**Band gaps of crystals of space group P4/mmm**

Here we compare band gaps for 7 crystals of space group P4/mmm. The values come from calculations with HSE06, run in VASP 6.6.1. The structures were relaxed beforehand with PBE, a different method. The calculations do not give the mean atomic mass. It follows directly from the formula.

```
crystal	mean atomic mass (u)	band gap (eV)
CsRbPb2Br6	111.2	2.443
LuSc2AlO6	38.8	1.519
Rb2IBr	94.4	4.279
Li5CuSO2	18.0	3.719
BaCaTi2O6	36.9	3.142
LiCuI2	81.1	1.101
Ce3HfO8	60.6	3.374
```

Band gap spans from 1.101 eV for LiCuI2 to 4.279 eV for Rb2IBr. So Rb2IBr has the largest band gap and LiCuI2 the smallest band gap. Knowing the mean atomic mass of a crystal here does not help predict its band gap.